We run UPET 0.3.1 with PET-OMat-S on 9 crystals that contain copper and report their calculated Young's modulus and volume per atom in the table.

```
crystal           Young's modulus (GPa)  volume per atom (Å³)
CoNi2Cu (P3m1)                      200                11.047
ZnCuAgSnSe4 (P1)                     50                25.495
Al5NiCu4 (C2/m)                     164                13.707
AlCo2Cu (P4/mmm)                    192                11.438
CuAgAuSn (P3m1)                      31                20.253
Ga2Cu3Ag (P3m1)                      59                14.491
CoNiCuIr (Pmm2)                     249                12.029
CuRh (CsCl type)                    101                13.095
Co2Cu2N (P4/mmm)                    171                10.892
```

Where the volume per atom is larger, the Young's modulus is usually lower. CoNiCuIr and Co2Cu2N run against this tendency: CoNiCuIr has the larger volume per atom of the two (12.029 Å³ against 10.892 Å³), yet its Young's modulus, 249 GPa, is higher than that of Co2Cu2N, 171 GPa. Averaged over the 3 crystals that contain silver, the Young's modulus comes to 47 GPa, against 180 GPa for the rest. CoNiCuIr shows the highest Young's modulus in the table (249 GPa), while CuAgAuSn shows the lowest (31 GPa).